**Crystals that contain molybdenum: calculated net spin moment per atom and formation energy**

Below are calculated values of the net spin moment per atom and formation energy for 6 crystals that contain molybdenum. The method is PBE+U, and the program is VASP. Unlike the other columns, the mean atomic mass comes from the formula alone.

```
crystal      structure  net moment per atom (μB)  formation energy (eV/atom)  mean atomic mass (u)
Ni3MoF12        I4/mmm                     0.023                      -2.276                  31.3
CrMoO5            P4/n                     0.286                      -1.926                  32.6
Ni2MoO6       P4_2/mnm                     0.223                      -1.365                  34.4
Ba4CrMo2O12       R-3m                     0.105                      -2.691                  51.9
Ba4CoMoO8         Cmmm                     0.000                      -2.655                  59.4
EuFe10Mo2         Immm                     0.876                       0.114                  69.4
```

The net spin moment per atom ranges from 0.000 μB for Ba4CoMoO8 to 0.876 μB for EuFe10Mo2. Most crystals with a larger net spin moment per atom also have a higher formation energy. The rule is not strict. The tendency fails for CrMoO5 and Ni2MoO6. Of the two, CrMoO5 has the larger net spin moment per atom, with 0.286 μB against 0.223 μB. But the formation energy of CrMoO5 is lower: -1.926 eV/atom against -1.365 eV/atom.